For 11 crystals of space group Pmm2, the density and effective electron mass were calculated with PBEsol using VASP and are given below.

```
crystal      density (g/cm³)  electron mass (mₑ)
KScHf2O6               6.569               0.701
LiHf2AlO6              6.457               0.484
LiInSn2O6              5.483               0.212
Sc2SnPbO6              5.395               0.822
Cd4TeS3                5.198               0.080
AlIn3SbP3              4.651               0.052
LiInSi2O6              4.431               0.423
Al5InAs4P2             3.702               0.301
CsRb6Na5O12            3.533               1.990
Ca3ZnO4                3.473               0.364
CaMgAsI                3.091               0.201
```

Values of density extend from 3.091 g/cm³, calculated for CaMgAsI, up to 6.569 g/cm³, calculated for KScHf2O6. The density shows no clear dependence on the effective electron mass among these crystals. Calculations of this kind do not show whether all of these crystals can be made, and some of them exist only on paper.